For 10 crystals of space group P4/mmm, the density of states near the Fermi level and density were computed at the r2SCAN level in the unnamed plane-wave code and are listed here.

```
crystal     DOS within 0.2 eV of the Fermi level (states/eV per atom)  density (g/cm³)
CoWSi2                                                          0.578            10.02
InAg6Sn                                                         0.295             9.82
ZrAg5                                                           0.476             9.66
NbCo6Mo                                                         0.858             9.52
Ba2NbBiO6                                                       0.117             7.07
Ba2InAsO6                                                       0.022             6.80
Cd3SnTe2S2                                                      0.137             6.32
TiTaAl5Mo                                                       0.531             6.07
TiAl3Ni2                                                        0.520             5.18
GaInS2                                                          0.338             5.10
```

The highest density of states near the Fermi level in the table was found for NbCo6Mo, at 0.858 states/eV per atom. The lowest density of states near the Fermi level was that of Ba2InAsO6, at 0.022 states/eV per atom. Sorting the crystals by density did not bring the density of states near the Fermi level into any clear order.

Although their densities were close, 9.66 g/cm³ for ZrAg5 and 9.52 g/cm³ for NbCo6Mo, the density of states near the Fermi level differed clearly: 0.476 states/eV per atom against 0.858 states/eV per atom. For the 3 crystals that contain indium, the mean density of states near the Fermi level came to 0.218 states/eV per atom, compared with 0.460 states/eV per atom for the others. Whether all of these crystals can actually be made was not shown by the calculations, and some exist only on paper.